Computed volume per atom, band gap and density of states near the Fermi level of crystals of space group Cmmm

We calculated volume per atom, band gap and density of states near the Fermi level for 8 crystals of space group Cmmm. The method was r2SCAN+rVV10. The program was the unnamed code. The results are listed below.

```
crystal,volume per atom (Å³),band gap (eV),DOS within 0.2 eV of the Fermi level (states/eV per atom)
Hf4C3O,12.2,0.00,0.205
TiW2,15.8,0.00,0.886
TiSi,14.3,0.00,0.507
Ba3Cu,52.0,0.00,1.414
In3Ni2Cu,17.2,0.00,0.417
Ba3Ni,47.5,0.00,0.745
Ba3Co,45.4,0.00,0.929
TaW,16.7,0.00,0.720
```

The densities of states near the Fermi level mostly follow the volumes per atom. A crystal with a larger volume per atom usually has a higher density of states near the Fermi level. In3Ni2Cu and TiW2 run against this tendency. The volume per atom of In3Ni2Cu is larger, at 17.2 Å³ against 15.8 Å³. Yet its density of states near the Fermi level is lower, at 0.417 states/eV per atom against 0.886 states/eV per atom.

The volume per atom ranges from 12.2 Å³ for Hf4C3O to 52.0 Å³ for Ba3Cu. The 3 crystals that contain barium have a mean volume per atom of 48.3 Å³. The others have a mean of 15.2 Å³.